The table lists the change in volume per atom, distance to the site's neighbours and maximum gap near the Fermi level of 10 bismuth-doped crystals that contain oxygen, calculated with PBE in VASP.

```
crystal    crystal structure                      defect  change in volume (%)  mean distance to neighbours (Å)  max. gap near the Fermi level (eV)
GeSnO4                  Cmmm  Bi-doped, cell of 24 atoms                   6.9                             2.19                               0.515
SiGe3O8                 Pmmm  Bi-doped, cell of 36 atoms                   5.7                             2.11                               0.417
TiGeO4                  Pnc2  Bi-doped, cell of 24 atoms                   5.7                             2.21                               0.985
HfTiO4                 I-4m2  Bi-doped, cell of 30 atoms                   4.6                             2.22                               1.244
Zr3HfO8                 Pmm2  Bi-doped, cell of 24 atoms                   3.3                             2.22                               3.105
ZnHgC2O6                 R-3  Bi-doped, cell of 40 atoms                   3.2                             2.42                               1.669
Mg2ZnCdO4                R3m  Bi-doped, cell of 32 atoms                   2.9                             2.43                               1.486
Hf2SiSnO8               Pmmm  Bi-doped, cell of 36 atoms                   2.1                             2.25                               1.365
ZnBeO2                  P3m1  Bi-doped, cell of 48 atoms                   1.9                             2.24                               1.386
LaYAl2O6                 R32  Bi-doped, cell of 40 atoms                   0.8                             2.38                               3.922
```

On the whole, the distance to the site's neighbours is smaller where the change in volume per atom is larger, although the tendency is not strict. One departure from this is found for Bi-doped ZnHgC2O6 compared with Bi-doped ZnBeO2. The change in volume per atom is larger for Bi-doped ZnHgC2O6 (3.2 % against 1.9 %), but the distance to the site's neighbours is larger (2.42 Å against 2.24 Å). Values of the distance to the site's neighbours range from 2.11 Å for Bi-doped SiGe3O8 to 2.43 Å for Bi-doped Mg2ZnCdO4.